**Computed work function, surface energy, density of states near the Fermi level and mean nearest-neighbour distance of films that contain niobium**

Using PBE in Quantum ESPRESSO, we computed the work function, surface energy, density of states near the Fermi level and mean nearest-neighbour distance of 10 films that contain niobium. The table summarizes these results.

| crystal | crystal structure | film | work function (eV) | surface energy (J/m²) | DOS within 0.2 eV of the Fermi level (states/eV per atom) | mean nearest-neighbour distance (Å) |
|---|---|---|---|---|---|---|
| NbC(0001) | P6_3/mmc | 6.7 Å | 3.52 | 1.6 | 0.325 | 2.120 |
| TiTaNbC3(110) | I4mm | 4.4 Å | 3.43 | 1.7 | 0.407 | 2.146 |
| ScNbB2(100) | Pmn2_1 | 7.9 Å | 3.51 | 2.5 | 0.451 | 2.062 |
| Ti2NbN3(100) | C2/m | 6.5 Å | 2.72 | 1.2 | 0.454 | 2.062 |
| Ti3NbN4(100) | I4/mmm | 8.6 Å | 2.80 | 1.3 | 0.528 | 2.082 |
| Nb2CN(100) | Imm2 | 9.0 Å | 3.97 | 2.6 | 0.609 | 2.152 |
| Nb2GeSe(100) | Imm2 | 3.4 Å | 4.78 | 1.3 | 1.025 | 2.578 |
| NbW2Mo2(010) | Cm | 4.5 Å | 4.42 | 2.8 | 1.187 | 2.583 |
| Ti3Nb(100) | I4/mmm | 4.0 Å | 4.11 | 1.6 | 1.459 | 2.681 |
| Ti2Nb5(110) | C2/m | 4.5 Å | 4.13 | 2.1 | 1.512 | 2.619 |

A larger work function usually goes with a larger mean nearest-neighbour distance in this set. The trend does not hold for Nb2GeSe(100) and Ti3Nb(100). Nb2GeSe(100) has a work function of 4.78 eV, which is larger than the 4.11 eV of Ti3Nb(100). Its mean nearest-neighbour distance of 2.578 Å is still smaller than the 2.681 Å of Ti3Nb(100).